# Calculated density and volume per atom of crystals of space group Fm-3m

Listed here are 11 crystals of space group Fm-3m with their density and volume per atom. The values were calculated with PET-OMat-S, using UPET.

```
crystal     density (g/cm³)  volume per atom (Å³)
Fe3Sn                 8.763                 13.56
TaMo3                11.940                 16.30
LaLuAl2O6             7.319                 10.52
Au3Pb                15.889                 20.85
ScB12                 2.857                  7.81
Ti6Ga16Ni7            7.208                 14.41
EuPt3                16.241                 18.84
CrFe3                 8.049                 11.32
K2WCl6                3.091                 28.34
K3As                  2.322                 34.36
Ca2TiReO6             5.635                 12.09
```

No consistent connection between the volume per atom and the density can be seen among these crystals. Mean atomic mass divided by volume per atom gives the density. If mass is expressed in u and volume in Å³, the quotient multiplied by 1.6605 is the density in g/cm³.